# Mean nearest-neighbour distances for a set of crystals that contain molybdenum

The table below gives the mean nearest-neighbour distances of 7 crystals that contain molybdenum, calculated with PBEsol in VASP. The column for mean atomic mass requires no calculation, since it follows from the formula.

| crystal | structure | mean nearest-neighbour distance (Å) | mean atomic mass (u) |
|---|---|---|---|
| ReMoO6 | P6/mmm | 1.883 | 47.3 |
| NbMoN2 | P-6m2 | 2.182 | 54.2 |
| MoN | NiAs type | 2.160 | 55.0 |
| InMo6S8 | R-3 | 2.403 | 63.1 |
| TaWMo6 | Pm | 2.700 | 117.6 |
| IrMo3 | P3m1 | 2.731 | 120.0 |
| W3Mo4 | R3m | 2.690 | 133.6 |

There is a general tendency for the mean nearest-neighbour distance to be larger where the mean atomic mass is higher. An exception can be seen in MoN, whose mean atomic mass (55.0 u) is higher than that of NbMoN2 (54.2 u), while its mean nearest-neighbour distance (2.160 Å) is smaller than that of NbMoN2 (2.182 Å). Of the crystals in the table, IrMo3 has the largest mean nearest-neighbour distance, at 2.731 Å, and ReMoO6 has the smallest mean nearest-neighbour distance, at 1.883 Å.